## Surface energy and ionisation energy of films with (001) faces

Calculations with r2SCAN in GPAW 26.7.0 supply the surface energy and ionisation energy of 15 films with (001) faces, which the following table sets side by side.

```json
[
  {"crystal": "Rb2CuBr2Cl2(001)", "crystal structure": "Cmce", "film": "10.7 Å", "surface energy (J/m²)": 0.2, "ionisation energy (eV)": 6.33},
  {"crystal": "KHgSe(001)", "crystal structure": "C2/m", "film": "21.7 Å", "surface energy (J/m²)": 0.2, "ionisation energy (eV)": 3.40},
  {"crystal": "PdSe2(001)", "crystal structure": "Pa-3", "film": "6.2 Å", "surface energy (J/m²)": 0.2, "ionisation energy (eV)": 5.28},
  {"crystal": "PbSe(001)", "crystal structure": "rock salt", "film": "15.5 Å", "surface energy (J/m²)": 0.2, "ionisation energy (eV)": 4.60},
  {"crystal": "NaH(001)", "crystal structure": "rock salt", "film": "21.5 Å", "surface energy (J/m²)": 0.2, "ionisation energy (eV)": 4.41},
  {"crystal": "KNaTe(001)", "crystal structure": "Pnma", "film": "4.6 Å", "surface energy (J/m²)": 0.3, "ionisation energy (eV)": 3.27},
  {"crystal": "SnS2(001)", "crystal structure": "Fd-3m", "film": "10.5 Å", "surface energy (J/m²)": 0.4, "ionisation energy (eV)": 6.21},
  {"crystal": "CaSe(001)", "crystal structure": "rock salt", "film": "11.8 Å", "surface energy (J/m²)": 0.4, "ionisation energy (eV)": 5.02},
  {"crystal": "SrWO4(001)", "crystal structure": "I4_1/a", "film": "8.9 Å", "surface energy (J/m²)": 0.5, "ionisation energy (eV)": 7.56},
  {"crystal": "ZnS(001)", "crystal structure": "P4_2/mnm", "film": "7.6 Å", "surface energy (J/m²)": 0.6, "ionisation energy (eV)": 6.41},
  {"crystal": "GaInS3(001)", "crystal structure": "C2/m", "film": "14.0 Å", "surface energy (J/m²)": 0.8, "ionisation energy (eV)": 5.86},
  {"crystal": "TiO2(001)", "crystal structure": "Pnma", "film": "18.0 Å", "surface energy (J/m²)": 0.9, "ionisation energy (eV)": 6.88},
  {"crystal": "SnO2(001)", "crystal structure": "Fd-3m", "film": "4.5 Å", "surface energy (J/m²)": 1.0, "ionisation energy (eV)": 6.60},
  {"crystal": "GeO2(001)", "crystal structure": "rutile", "film": "5.8 Å", "surface energy (J/m²)": 1.4, "ionisation energy (eV)": 8.53},
  {"crystal": "Ta2CoO6(001)", "crystal structure": "P4_2/mnm", "film": "4.5 Å", "surface energy (J/m²)": 3.0, "ionisation energy (eV)": 8.07}
]
```

Where the ionisation energy is higher, the surface energy tends to be higher too. With an ionisation energy of 6.33 eV, Rb2CuBr2Cl2(001) outranks CaSe(001) at 5.02 eV. Its surface energy, however, comes out lower: 0.2 J/m² for Rb2CuBr2Cl2(001) against 0.4 J/m² for CaSe(001). PdSe2(001) and KNaTe(001) break the pattern too. PdSe2(001) has the higher ionisation energy, 5.28 eV against 3.27 eV, yet its surface energy of 0.2 J/m² is lower than the 0.3 J/m² of KNaTe(001). The 5 crystals that contain oxygen have a mean ionisation energy of 7.53 eV, while the others average 5.08 eV. The ionisation energy ranges from 3.27 eV for KNaTe(001) up to 8.53 eV for GeO2(001).